**Calculated maximum zone-centre phonon frequency without LO shift, minimum direct gap, effective hole mass and elastic constant C11 of crystals that contain carbon**

We calculated the maximum zone-centre phonon frequency without LO shift, minimum direct gap, effective hole mass and elastic constant C11 of 10 crystals that contain carbon with PBEsol, using the unnamed code, and collected the results in the table below.

| crystal | max. phonon at Γ, no LO shift (cm⁻¹) | minimum direct gap (eV) | hole mass (mₑ) | C11 (GPa) |
|---|---|---|---|---|
| TiSiC2 (R3m) | 752.6 | 1.356 | 1.4 | 349 |
| HfSi4C5 (I-4) | 802.0 | 1.908 | 1.2 | 319 |
| Ca3MgC4N8 (R-3m) | 2076.0 | 3.742 | 0.9 | 111 |
| TiSiC2 (P6_3mc) | 790.7 | 0.985 | 0.7 | 344 |
| Ge3C5 (P-43m) | 830.5 | 1.603 | 0.5 | 405 |
| CuSeCN (P6_3mc) | 2152.7 | 1.803 | 0.5 | 53 |
| SiC (zinc blende) | 786.3 | 4.454 | 0.5 | 390 |
| Si4SnC5 (I-4) | 815.9 | 2.061 | 0.5 | 383 |
| HfSiC2 (P6_3mc) | 835.0 | 0.997 | 0.4 | 290 |
| Si13C (R3) | 683.9 | 1.197 | 0.3 | 202 |

We see no clear link between the effective hole mass and the minimum direct gap for these crystals. The largest minimum direct gap in the table belongs to SiC (4.454 eV), and the smallest to TiSiC2 (P6_3mc) (0.985 eV).